**Zirconium vacancies: maximum gap near the Fermi level and defect formation energy**

This covers 16 zirconium vacancies. For each one the table gives maximum gap near the Fermi level and defect formation energy, calculated with r2SCAN in VASP.

```
crystal      crystal structure                                                      defect  max. gap near the Fermi level (eV)  defect formation energy (eV)
Zr3HfO8                  I-42m                  Zr vacancy (8-fold site), cell of 23 atoms                               4.545                        18.556
ZrSeS                        –  Zr vacancy (next to 2 S and 4 Se), sheet, cell of 35 atoms                               1.159                         7.147
Ba4Zr3SnO12             P4/mmm                  Zr vacancy (site 1 of 2), cell of 39 atoms                               2.620                        17.791
ZrSiO4                  I4_1/a                                Zr vacancy, cell of 23 atoms                               3.000                        18.025
Zr3GeO8                  I-42m                  Zr vacancy (4-fold site), cell of 23 atoms                               3.045                        17.108
Zr2HfTiO8                I-42m                                Zr vacancy, cell of 23 atoms                               2.674                        17.576
Zr3N4                    I-43d                                Zr vacancy, cell of 27 atoms                               1.595                        12.002
ZrHf3O8                  P-42m                                Zr vacancy, cell of 47 atoms                               4.145                        14.639
Zr3Hf3N4O6                  Cm                  Zr vacancy (site 3 of 3), cell of 31 atoms                               1.648                        13.481
Zr3SiO8                  P-43m                                Zr vacancy, cell of 47 atoms                               3.056                        16.675
Sr2ZrTiO6                 I4/m                                Zr vacancy, cell of 39 atoms                               2.215                        16.613
BaZrS3                    Pnma                                Zr vacancy, cell of 39 atoms                               1.190                         7.655
ScZrAgSe4                 Imma                                Zr vacancy, cell of 27 atoms                               0.489                         7.648
ZrSe2                   P2_1/c                                Zr vacancy, cell of 23 atoms                               0.779                         6.615
ZrHfTeS3                     –                         Zr vacancy, sheet, cell of 35 atoms                               0.643                         6.457
ZrHfO4                  I4_1/a                                Zr vacancy, cell of 23 atoms                               3.195                        16.906
```

There is a rough trend. A higher defect formation energy mostly comes with a larger maximum gap near the Fermi level. Compare the Zr vacancy in Ba4Zr3SnO12 with the Zr vacancy in ZrHf3O8. The Zr vacancy in Ba4Zr3SnO12 has a higher defect formation energy (17.791 eV against 14.639 eV). Its maximum gap near the Fermi level, though, is smaller: 2.620 eV against 4.145 eV. For the defects: they are neutral, and atoms go to or come from the pure elements.